# Calculated formation energy and density of crystals of four elements

For 11 crystals of four elements I ran r2SCAN+rVV10 calculations in VASP. The table shows the resulting formation energy and density. The average atomic mass is fixed by the formula, so it doesn't depend on the calculations.

| crystal | structure | formation energy (eV/atom) | density (g/cm³) | mean atomic mass (u) |
|---|---|---|---|---|
| HfTiSiGe | Pmmm | -0.4842 | 8.149 | 82 |
| LiMgBO3 | C2/c | -2.6971 | 2.815 | 15 |
| YPbPS | P4/mmm | -1.2820 | 6.146 | 90 |
| HfMoTeS3 | P3m1 | -0.9940 | 6.443 | 83 |
| Ba2HfTiO6 | P4/mmm | -3.6702 | 7.278 | 60 |
| Mo4Te5SeS2 | Cm | -0.5063 | 6.953 | 97 |
| TaPb2BiO6 | Pmm2 | -1.8979 | 9.041 | 90 |
| SnPbTeSe | Pm | -0.4512 | 7.086 | 133 |
| Ca3Ag3AsP2 | P-62m | -0.8808 | 5.310 | 65 |
| Cd3Bi2S2Cl8 | C2/m | -1.1022 | 4.711 | 74 |
| PtMoTe2Se2 | Pm | -0.2390 | 8.115 | 117 |

- The formation energy and the mean atomic mass follow each other fairly well: a higher formation energy mostly means a higher mean atomic mass, with some exceptions.
- I'd point to Ca3Ag3AsP2 and TaPb2BiO6 as one exception. The formation energy is -0.8808 eV/atom for Ca3Ag3AsP2 and -1.8979 eV/atom for TaPb2BiO6, while the mean atomic mass is 65 u for Ca3Ag3AsP2 and 90 u for TaPb2BiO6, so the mean atomic mass of Ca3Ag3AsP2 is lower despite its higher formation energy.
- Taking only the 3 crystals that contain oxygen, the average formation energy is -2.7551 eV/atom. The remaining crystals average -0.7425 eV/atom.
- The formation energy ranges from -3.6702 eV/atom for Ba2HfTiO6 up to -0.2390 eV/atom for PtMoTe2Se2.